**A look at density of states near the Fermi level and Fermi velocity in crystals that contain aluminium**

For 13 crystals that contain aluminium, the density of states near the Fermi level and Fermi velocity listed here come from calculations with SCAN, carried out in VASP 6.6.1. The structures themselves were not optimized in this step but had already been relaxed with r2SCAN. The mean atomic mass does not come from the calculations at all but simply from the composition in the formula.

| crystal | structure | DOS within 0.2 eV of the Fermi level (states/eV per atom) | mean atomic mass (u) | mean Fermi velocity (×10⁵ m/s) |
|---|---|---|---|---|
| AlCu | R-3m | 0.32 | 45.3 | 9.46 |
| TaAlRhRu | P4mm | 0.54 | 103.0 | 4.64 |
| HfAlCoCu | Pmm2 | 0.62 | 82.0 | 3.92 |
| AlCuAgPt | Pmmm | 0.33 | 98.4 | 7.81 |
| MgAl2Ga | I-4m2 | 0.35 | 37.0 | 12.74 |
| AlNi | R-3m | 0.39 | 42.8 | 6.49 |
| AlIr | R-3m | 0.49 | 109.6 | 7.43 |
| AlRu | R-3m | 0.67 | 64.0 | 4.61 |
| TiAlCoCu | Pmm2 | 0.70 | 49.3 | 3.35 |
| TaAlNiAg | F-43m | 0.46 | 93.6 | 4.70 |
| Al3Cu | Cu3Au type | 0.37 | 36.1 | 12.30 |
| AlMoN2 | P-3m1 | 0.28 | 37.7 | 6.41 |
| Ta2AlCu | Pmmm | 0.48 | 113.1 | 4.32 |

TiAlCoCu has the lowest Fermi velocity in the table (3.35 ×10⁵ m/s), and MgAl2Ga the highest (12.74 ×10⁵ m/s). As a rule, crystals with a higher Fermi velocity here have a lower density of states near the Fermi level, though the pattern is not without exceptions. Al3Cu and AlMoN2 go against the tendency: Al3Cu has the higher Fermi velocity of the two (12.30 ×10⁵ m/s against 6.41 ×10⁵ m/s), while its density of states near the Fermi level is higher (0.37 states/eV per atom against 0.28 states/eV per atom).